Formation energy and maximum zone-centre phonon frequency without LO shift across crystals of space group Cmm2

This entry covers 16 crystals of space group Cmm2. Their formation energy and maximum zone-centre phonon frequency without LO shift come from PET-OMat-S calculations run in UPET. Not every crystal here has necessarily been made. Calculations like these cannot tell which ones can be, and some exist only on paper.

| crystal | formation energy (eV/atom) | max. phonon at Γ, no LO shift (cm⁻¹) |
|---|---|---|
| Co5Ir3 | 0.04 | 230 |
| Cu5Ir3 | 0.10 | 231 |
| Nb2WMo3 | -0.03 | 244 |
| W3Mo5 | 0.00 | 247 |
| NbW2Mo3 | -0.03 | 247 |
| KEuCu5Pd5 | -0.21 | 272 |
| MnCo7 | 0.03 | 273 |
| Co7Cu | 0.06 | 278 |
| ZrCo5PtGe6 | -0.32 | 336 |
| ZrCo5IrGe6 | -0.33 | 342 |
| Cu8Te3SeS4 | 0.13 | 351 |
| NbCu3Te2S2 | -0.30 | 375 |
| Al5Cu4Ir3 | -0.15 | 385 |
| Al5Co3Cu4 | -0.03 | 401 |
| Si5Sn2Pb | 0.24 | 411 |
| Si5Sn2C | 0.33 | 565 |

Knowing the formation energy of a crystal in this table tells you little about its maximum zone-centre phonon frequency without LO shift. The highest formation energy belongs to Si5Sn2C, and the lowest to ZrCo5IrGe6.